Crystals that contain silver, calculated Fermi velocities

For 10 crystals that contain silver, GPAW calculations at the WC level give the Fermi velocities shown below. Before these calculations, each structure was relaxed with PBEsol. Unlike the other columns, mean atomic mass is taken from the formula rather than calculated.

| crystal | structure | mean atomic mass (u) | mean Fermi velocity (×10⁵ m/s) |
|---|---|---|---|
| InAgAu2 | F-43m | 154.2 | 13.17 |
| CuAgAu2 | Heusler | 141.3 | 12.51 |
| Ag3Au | P4/mmm | 130.1 | 11.65 |
| Ag3Au | Cu3Au type | 130.1 | 10.76 |
| CuAgRu | I4mm | 90.8 | 3.66 |
| CuAgPd2 | Heusler | 96.1 | 3.15 |
| AlCoAg2 | P4/mmm | 75.4 | 3.13 |
| CoCuAg2 | Pmm2 | 84.6 | 2.73 |
| AgF | rock salt | 63.4 | 2.15 |
| Ni2CuAg | Heusler | 72.2 | 1.96 |

The Fermi velocity is highest for InAgAu2, at 13.17 ×10⁵ m/s, and lowest for Ni2CuAg, at 1.96 ×10⁵ m/s. The mean atomic mass is mostly higher where the Fermi velocity is higher.

CuAgRu and CuAgPd2 break the pattern. The Fermi velocity of CuAgRu is higher (3.66 ×10⁵ m/s against 3.15 ×10⁵ m/s), but its mean atomic mass is lower (90.8 u against 96.1 u). Mean Fermi velocity: 12.02 ×10⁵ m/s for the 4 crystals that contain gold, 2.80 ×10⁵ m/s for the rest.